Below are calculated values of the formation energy and volume per atom for 10 crystals that contain chromium. The method is PBE, and the program is SIESTA.

```
crystal     structure  formation energy (eV/atom)  volume per atom (Å³)
Cr3In2           R-3m                      0.3841                 16.56
K3Cr2AgO8       P-3m1                     −1.9666                 16.50
CrW3O12        P4/mmm                     −1.9091                 13.63
TiCr3Al2C2       P3m1                     −0.3379                 11.78
NbCr2WN2         P4mm                     −0.5735                 11.06
ZrCrN2         P4/mmm                     −1.2644                 10.98
Cr2CuO4      I4_1/amd                     −1.6836                 10.35
Cr2NiO4          Imma                     −1.6717                 10.26
CrAlMo4N6          R3                     −0.6678                  9.62
CrMo2N3           R32                     −0.6369                  9.51
```

The data give no clear trend between the formation energy and the volume per atom. The formation energy of Cr3In2 is 0.3841 eV/atom, the highest in the table. The formation energy of K3Cr2AgO8 is −1.9666 eV/atom, the lowest.

Whether each crystal can be made is not settled by such calculations. Some of them exist only on paper.